Calculated maximum atomic spin moment and gap between filled and empty levels of hydrogen interstitials

Using PBEsol as implemented in CP2K, the maximum atomic spin moment and gap between filled and empty levels were calculated for 7 hydrogen interstitials. The results are shown below. The atomic positions and cell shapes come from an earlier relaxation with r2SCAN.

```
crystal    crystal structure                            defect  max. spin moment of an atom (μB)  gap between filled and empty levels (eV)
Cu2O                   Pn-3m  H interstitial, cell of 25 atoms                               0.2                                     0.000
MgSiAs2O8               Amm2  H interstitial, cell of 25 atoms                               0.4                                     0.131
HfTiO4                    Pc  H interstitial, cell of 25 atoms                               0.5                                     0.255
AgCNO                    R3m  H interstitial, cell of 33 atoms                               0.5                                     0.190
LiSi2N3               Cmc2_1  H interstitial, cell of 37 atoms                               0.5                                     0.740
CrPb2O5                 C2/m  H interstitial, cell of 33 atoms                               0.9                                     0.290
KCrO2                   C2/m  H interstitial, cell of 33 atoms                               3.6                                     0.870
```

On the whole, a larger gap between filled and empty levels goes with a larger maximum atomic spin moment in this table. Check the H interstitial in LiSi2N3 and the H interstitial in CrPb2O5 for yourself. The H interstitial in LiSi2N3 has the larger gap between filled and empty levels (0.740 eV, against 0.290 eV for the H interstitial in CrPb2O5), yet its maximum atomic spin moment (0.5 μB) is smaller than that of the H interstitial in CrPb2O5 (0.9 μB). The largest gap between filled and empty levels in the table is that of the H interstitial in KCrO2, at 0.870 eV. At the other end stands the H interstitial in Cu2O, with 0.000 eV.